### Computed band gap and lattice parameter a for crystals of space group P2_1/c that contain sulfur

Calculated with PBEsol in the unnamed code, the band gap and lattice parameter a of 10 crystals of space group P2_1/c that contain sulfur are summarized in the following table. Only the mean atomic mass is derived from the formula, not from the calculations.

| crystal | band gap (eV) | a (Å) | mean atomic mass (u) |
|---|---|---|---|
| FeAsS | 0.811 | 5.66 | 54 |
| RuAsS | 0.987 | 5.88 | 69 |
| SrSnS2 | 1.052 | 5.89 | 68 |
| OsAsS | 1.227 | 5.92 | 99 |
| HfS2 | 0.682 | 5.99 | 81 |
| BaSnS2 | 1.613 | 6.04 | 80 |
| ZrS2 | 0.485 | 6.05 | 52 |
| TaInSe2S2 | 0.000 | 6.31 | 86 |
| HfVS4 | 0.000 | 6.40 | 60 |
| Li2SO4 | 6.130 | 8.49 | 16 |

In the present data, lattice parameter a and mean atomic mass vary largely independently of each other. At 8.49 Å, the lattice parameter a of Li2SO4 is the largest in the table. That of FeAsS, 5.66 Å, is the smallest.

Compared with measured band gaps, those obtained with PBEsol are usually smaller.